Table of maximum shift of a host atom and defect formation energy for point defects in crystals that contain iridium

The maximum shift of a host atom and defect formation energy given below were computed for 11 point defects in crystals that contain iridium at the SevenNet-0 level, with SevenNet used for all runs.

| crystal | crystal structure | defect | max. shift of a host atom (Å) | defect formation energy (eV) |
|---|---|---|---|---|
| Pd2PtIrSi4 | Pm | O interstitial, cell of 33 atoms | 0.45 | -1.179 |
| Sr3Ir2O7 | Ccce | H interstitial, cell of 49 atoms | 0.61 | -0.059 |
| Ir | fcc | O interstitial, cell of 28 atoms | 0.21 | 1.451 |
| PdIr2 | I4/mmm | Ir vacancy, cell of 26 atoms | 0.04 | 1.628 |
| Cu2Ir | CdI2 type | N interstitial, −1.5% biaxial strain in the (0001) plane, cell of 28 atoms | 0.20 | 1.677 |
| Ga3Co2Ir | P4/mmm | Ga vacancy (next to 8 Co and 6 Ga), cell of 23 atoms | 0.14 | 1.716 |
| ScIr2 | cubic Laves | Sc vacancy, cell of 23 atoms | 0.26 | 1.797 |
| IrO2 | rutile | O vacancy, cell of 23 atoms | 0.16 | 1.955 |
| Al2Ir | P4/mmm | Ir vacancy, cell of 23 atoms | 0.10 | 2.160 |
| CuPdIr2B2 | Cc | Cu-on-B antisite (next to 1 Cu, 4 Ir and 2 Pd), cell of 24 atoms | 0.32 | 2.260 |
| TiIrO4 | Cmmm | Ir vacancy, cell of 23 atoms | 0.24 | 3.025 |

Within this table, maximum shift of a host atom cannot be predicted from defect formation energy in any evident way. The defects are neutral, and their energies refer to atoms exchanged with the pure elements.